# Density, maximum atomic spin moment, band gap and mean nearest-neighbour distance across crystals that contain bismuth

Calculated density, maximum atomic spin moment, band gap and mean nearest-neighbour distance for 6 crystals that contain bismuth follow. Method: optB88-vdW, program: SIESTA.

```
crystal,structure,density (g/cm³),max. spin moment of an atom (μB),band gap (eV),mean nearest-neighbour distance (Å)
MnBi2Se4,R-3m,6.866,4.422,0.6,2.83
MnBi2S4,R-3m,5.925,4.405,0.9,2.71
MnBi2Te4,R-3m,7.088,4.356,0.7,3.03
MnBiTe3,C2/m,6.927,3.381,0.0,2.81
MnBiS3,C2/m,5.364,2.795,0.4,2.44
CoBiSO2,Pmm2,7.245,1.858,0.0,2.07
```

A larger band gap generally goes with a larger maximum atomic spin moment, though not in every case. An exception: MnBi2S4 has a larger band gap than MnBi2Se4 (0.9 eV, 0.6 eV), while its maximum atomic spin moment of 4.405 μB is smaller than the 4.422 μB of MnBi2Se4.